Computed Young's modulus, Debye temperature and volume per atom of crystals of three elements

Below are 20 crystals of three elements. For each one, the table shows the Young's modulus, Debye temperature and volume per atom that come out of our PET-OMAD-S calculations in UPET 0.3.1.

```
crystal,Young's modulus (GPa),elastic Debye temperature (K),volume per atom (Å³)
VW2Si3 (Cm),288.26,464,13.83
Zn2CdO3 (P3m1),81.18,311,13.09
CaBe2As2 (P-3m1),116.65,439,17.27
ZrMoSi4 (Cmme),205.99,512,14.74
HfPdSn (half-Heusler),138.40,267,20.65
Zn4HgTe5 (R3m),50.71,190,29.27
NbCu3Se4 (I-42m),41.17,192,21.13
Al2BP3 (Imm2),143.36,606,17.14
GaAlAs2 (P3m1),90.91,329,22.83
Cs3RbI4 (Pm-3m),10.51,90,54.00
Hf3Nb2N5 (C2/m),351.07,507,11.07
K4Br3Cl (Pm-3m),21.24,182,34.04
SnPb3Te4 (Pm-3m),54.24,169,32.88
MoTe3O12 (R-3),196.14,548,12.79
Ga3AlN4 (Pm),262.78,648,11.15
HfW2N3 (P-3m1),329.19,428,10.40
ZrSnN2 (Ima2),69.01,273,16.96
Zr3TiSi4 (Pm),225.79,532,16.64
Sc4AlN5 (I4/m),378.67,903,10.63
SiSn3S8 (R-3m),71.92,315,21.60
```

Debye temperature and Young's modulus tend to move together here: a higher Debye temperature usually comes with a higher Young's modulus. Compare Al2BP3 with HfW2N3. With 606 K against 428 K, Al2BP3 has the higher Debye temperature, yet its Young's modulus of 143.36 GPa comes out lower than the 329.19 GPa we find for HfW2N3.

Another pair that doesn't fit is MoTe3O12 and VW2Si3. If you put their numbers side by side, the Debye temperature is 548 K for MoTe3O12 and 464 K for VW2Si3, so MoTe3O12 has the higher Debye temperature. The Young's modulus, though, is 196.14 GPa for MoTe3O12 and 288.26 GPa for VW2Si3, which makes it lower for MoTe3O12. We get a mean Debye temperature of 622 K for the 4 crystals that contain aluminium and 339 K for all the others. Sc4AlN5 has the highest Debye temperature in the table, 903 K, and Cs3RbI4 has the lowest, 90 K.